For 12 crystals that contain oxygen, we calculated band gaps with LDA, using Quantum ESPRESSO. The results are given in the following table. The crystal structures used here had been relaxed beforehand with PBE. Unlike the other columns, the mean atomic mass is taken from the formula and not from the calculations.

```
crystal             band gap (eV)  mean atomic mass (u)
TiWO4 (Cmmm)                0.000                 49.28
ScIn3O6 (R3)                1.888                 48.54
LiLaSO (P4/nmm)             2.998                 48.48
VCdSO2 (P4/mmm)             0.000                 45.48
HfSiO4 (P-4m2)              2.193                 45.10
LaAlO3 (Imma)               3.727                 42.78
Zn4CoO5 (Immm)              0.000                 40.04
HfTi3O8 (P-4m2)             2.001                 37.51
MnO (rock salt)             0.000                 35.47
TiGe3O8 (Immm)              1.468                 32.81
LiZr2AlO6 (P4/mmm)          0.000                 31.24
Si2SnO6 (C222)              3.065                 30.10
```

Comparing the band gap with the mean atomic mass across the table reveals no consistent pattern.